Data set on crystals that contain nitrogen: volume per atom, effective electron mass and effective hole mass

In the table, 8 crystals that contain nitrogen are listed together with their volume per atom, effective electron mass and effective hole mass, obtained from r2SCAN calculations performed in the unnamed code.

| crystal | volume per atom (Å³) | electron mass (mₑ) | hole mass (mₑ) |
|---|---|---|---|
| AlGa3P2N2 (Cm) | 15.3 | 0.173 | 0.46 |
| Al2Ga3InN6 (Cm) | 11.7 | 0.214 | 0.66 |
| Lu2TaN3O (Immm) | 13.2 | 0.243 | 0.28 |
| YSc3InN5 (I4mm) | 12.4 | 0.278 | 0.39 |
| YSc3AlN5 (R3m) | 11.4 | 0.282 | 0.41 |
| Y3In2N5 (R-3m) | 13.8 | 0.519 | 0.61 |
| La4N3F3 (P2/m) | 17.7 | 0.660 | 1.56 |
| Mg2ZnC3N6 (C2/m) | 10.8 | 0.951 | 1.00 |

Of the crystals listed, La4N3F3 has the largest volume per atom, 17.7 Å³, and Mg2ZnC3N6 has the smallest volume per atom, 10.8 Å³. No tendency linking the volume per atom to the effective electron mass could be identified from these data.